The table below gives the maximum atomic spin moment, maximum shift of a host atom and outward shift of the neighbours of 11 point defects in crystals that contain lead, as calculated with PBEsol in VASP 6.6.1.

| crystal | crystal structure | defect | max. spin moment of an atom (μB) | max. shift of a host atom (Å) | mean outward shift of neighbours (Å) |
|---|---|---|---|---|---|
| CsRbSn2Pb2O7 | P3 | Sn vacancy (site 1 of 2), cell of 25 atoms | 0.89 | 0.43 | 0.31 |
| GaPbBO4 | Pnma | B vacancy, cell of 27 atoms | 0.62 | 0.45 | 0.34 |
| Ti4PbP6O24 | R-3 | Ti vacancy (site 2 of 2), cell of 34 atoms | 0.48 | 0.55 | 0.27 |
| BaPbO3 | Imma | Pb vacancy, cell of 29 atoms | 0.47 | 0.26 | 0.10 |
| Li8PbO6 | R-3 | Li vacancy (3-fold site), cell of 29 atoms | 0.12 | 0.20 | 0.18 |
| PbF2 | Pnma | F vacancy (4-fold site), cell of 23 atoms | 0.11 | 0.15 | -0.06 |
| Al2SnPbO6 | R3 | Al vacancy (site 2 of 2), cell of 39 atoms | 0.07 | 0.56 | 0.20 |
| Sn3Pb5Se8 | P2/m | Se vacancy (site 3 of 5), cell of 31 atoms | 0.01 | 0.35 | -0.09 |
| SnPbTe2 | R-3m | Te-on-Pb antisite, cell of 28 atoms | 0.00 | 0.13 | -0.08 |
| CuPb2H4Cl2O4 | P4mm | Pb vacancy, cell of 25 atoms | 0.00 | 0.26 | 0.11 |
| PbSe | rock salt | Pb vacancy, cell of 31 atoms | 0.00 | 0.07 | 0.03 |

- The outward shift of the neighbours and the maximum atomic spin moment broadly rise together: the crystals with a larger outward shift of the neighbours mostly have a larger maximum atomic spin moment.
- An exception is seen with the Al vacancy in Al2SnPbO6 and the Pb vacancy in BaPbO3: the Al vacancy in Al2SnPbO6 has the larger outward shift of the neighbours (0.20 Å against 0.10 Å), yet its maximum atomic spin moment (0.07 μB) is smaller than that of the Pb vacancy in BaPbO3 (0.47 μB).
- Likewise, the Pb vacancy in CuPb2H4Cl2O4 does not follow the tendency when set beside the F vacancy in PbF2. At 0.11 Å, its outward shift of the neighbours is larger than the -0.06 Å of the F vacancy in PbF2, while its maximum atomic spin moment (0.00 μB) is smaller than that of the F vacancy in PbF2 (0.11 μB).
- Averaged over the 7 crystals that contain oxygen, the maximum atomic spin moment comes to 0.38 μB. The other crystals give a mean of 0.03 μB.